This table gives the net spin moment per atom and Fermi velocity for 12 crystals that contain molybdenum. The values come from calculations with PBEsol, done in GPAW.

| crystal | net moment per atom (μB) | mean Fermi velocity (×10⁵ m/s) |
|---|---|---|
| FeMo (Cmme) | 1.05 | 4.4 |
| MnFeMo2 (P4/mmm) | 0.51 | 2.5 |
| MnMo2Si (Heusler) | 0.37 | 3.3 |
| MnMoSeS (P3m1) | 0.44 | 3.5 |
| CoIrMo2 (P3m1) | 0.15 | 3.5 |
| CoMo3 (Immm) | 0.31 | 3.5 |
| MoP (zinc blende) | 0.40 | 2.6 |
| Ti3Mo (Fm-3m) | 0.00 | 3.0 |
| MnMoP2 (P-3m1) | 0.34 | 3.9 |
| Co3Mo (Cu3Au type) | 0.12 | 2.4 |
| CoMo (WC type) | 0.20 | 3.6 |
| CoW2Mo (Heusler) | 0.37 | 2.5 |

The net spin moment per atom ranges from 0.00 μB for Ti3Mo to 1.05 μB for FeMo. The Fermi velocity does not follow the net spin moment per atom in any clear way in this table.